Crystals of space group Cmme: calculated Debye temperature, maximum zone-centre phonon frequency without LO shift and band gap

I calculated the Debye temperature, maximum zone-centre phonon frequency without LO shift and band gap of 6 crystals of space group Cmme with PBEsol in VASP and list the results in the table below.

| crystal | elastic Debye temperature (K) | max. phonon at Γ, no LO shift (cm⁻¹) | band gap (eV) |
|---|---|---|---|
| CuAuO | 82.7 | 673 | 0.2 |
| NaAuO | 122.3 | 639 | 1.6 |
| LiAuO | 155.3 | 722 | 1.1 |
| NbMo | 399.0 | 253 | 0.0 |
| Al2CoCu | 564.4 | 524 | 0.0 |
| WMoSi4 | 676.5 | 443 | 0.0 |

As a rule, though not without exceptions, the crystals with a larger band gap are those whose Debye temperature is lower. An exception: NaAuO has a larger band gap than CuAuO (1.6 eV against 0.2 eV), yet its Debye temperature of 122.3 K is higher than the 82.7 K of CuAuO. Of all entries, WMoSi4 has the highest Debye temperature (676.5 K) and CuAuO the lowest (82.7 K).